Using VASP, the minimum direct gap, ionisation energy and electron affinity were calculated at the LAK level for 10 films with (010) faces, and the values are summarised in the following table. The structures were not relaxed in this step but had already been optimised with PBEsol.

```
crystal         crystal structure                    film  minimum direct gap (eV)  ionisation energy (eV)  electron affinity (eV)
CsHClF(010)                  Ima2                   6.9 Å                    5.786                    7.19                   1.407
Mg2SnO4(010)                 Pbam                  14.7 Å                    3.977                    7.17                   3.287
Zn3HgS4(010)                   Cm                   3.9 Å                    2.997                    6.44                   3.439
Al2GaP3(010)                    –  12 Å, P at the surface                    2.359                    5.98                   4.074
AlGa2N3(010)                 Immm                   8.3 Å                    2.343                    4.67                   2.970
ScAlInN3(010)                Imm2                   8.9 Å                    2.090                    4.49                   2.403
AgPS3(010)                   C2/m                  13.5 Å                    2.000                    5.67                   3.868
AgBi2S3Cl(010)             P2_1/m                   9.9 Å                    1.609                    5.38                   3.874
GeSnTe2(010)                   Cm                   8.6 Å                    0.691                    4.43                   3.815
BiSbTe2Se(010)                 Cm                   6.4 Å                    0.311                    4.63                   4.332
```

The largest minimum direct gap in the table is that of CsHClF(010) (5.786 eV), and the smallest is that of BiSbTe2Se(010) (0.311 eV). The ionisation energy and the minimum direct gap broadly increase together across the table.

AgPS3(010) and AlGa2N3(010) depart from this pattern: with 5.67 eV against 4.67 eV, AgPS3(010) has the higher ionisation energy, yet its minimum direct gap of 2.000 eV is smaller than the 2.343 eV found for AlGa2N3(010). Another departure from the tendency concerns AgBi2S3Cl(010) and ScAlInN3(010), with ionisation energy values of 5.38 eV and 4.49 eV and minimum direct gap values of 1.609 eV and 2.090 eV, respectively, so that the higher ionisation energy is here accompanied by the smaller minimum direct gap.